In this experiment 9 films that contain cobalt were calculated with PET-OMat-S in UPET, and their surface energy and mean nearest-neighbour distance are set out below.

| crystal | crystal structure | film | surface energy (J/m²) | mean nearest-neighbour distance (Å) |
|---|---|---|---|---|
| Co2SiGe(100) | P2_1 | 4.5 Å | 1.4 | 2.3603 |
| ZnCo(11-20) | WC type | 6.4 Å | 1.4 | 2.4082 |
| CeFeCoP2(100) | I-4m2 | 3.7 Å | 1.5 | 2.2778 |
| CoNiGe2(010) | Pmn2_1 | 5.3 Å | 1.9 | 2.3782 |
| FeCo2(11-20) | P-6m2 | 6.1 Å | 2.4 | 2.3574 |
| Fe3Co(010) | Cmmm | 4.0 Å | 2.4 | 2.3996 |
| CoNi(110) | P4/mmm | 10.3 Å | 2.5 | 2.4234 |
| FeCo4(100) | C2/m | 7.1 Å | 2.5 | 2.4255 |
| Co2NiMo2(110) | I4/mmm | 5.5 Å | 2.6 | 2.4782 |

Of the crystals in the table, Co2NiMo2(110) has the largest mean nearest-neighbour distance, at 2.4782 Å, and CeFeCoP2(100) the smallest, at 2.2778 Å. Sorting the table by surface energy shows the mean nearest-neighbour distance increasing for the most part. The tendency fails for FeCo2(11-20) relative to ZnCo(11-20): the surface energy is higher for FeCo2(11-20) (2.4 J/m², as against 1.4 J/m²), whereas the mean nearest-neighbour distance is smaller (2.3574 Å, as against 2.4082 Å).